### Table of electron affinity, band gap and ionisation energy for films with (0001) faces

The following table gives calculated values for 8 films with (0001) faces: the electron affinity, band gap and ionisation energy, obtained with WC in SIESTA.

| crystal | crystal structure | film | electron affinity (eV) | band gap (eV) | ionisation energy (eV) |
|---|---|---|---|---|---|
| Y3AlO6(0001) | – | 10 Å, Al at the surface | 2.28 | 4.1 | 6.4 |
| Y3GaO6(0001) | – | 10 Å, Ga at the surface | 2.63 | 3.9 | 6.5 |
| Y2O3(0001) | – | 10 Å, Y at the surface | 0.48 | 3.1 | 3.6 |
| GeO2(0001) | P3_121 | 9.4 Å | 5.45 | 2.6 | 8.1 |
| Si3N4(0001) | P6_3/m | 5.9 Å | 3.98 | 2.2 | 6.2 |
| In2O3(0001) | R-3c | 9.7 Å | 5.59 | 1.4 | 7.0 |
| Ga2Se3(0001) | R-3c | 8.8 Å | 5.47 | 0.5 | 6.0 |
| Rh2O3(0001) | R-3c | 7.0 Å | 4.50 | 0.3 | 4.8 |

There is a general trend in the table. When the electron affinity is larger, the band gap is in most cases smaller. An exception can be seen in In2O3(0001) and Rh2O3(0001). With an electron affinity of 5.59 eV against 4.50 eV, In2O3(0001) has the larger electron affinity, and still its band gap is larger: 1.4 eV against 0.3 eV for Rh2O3(0001).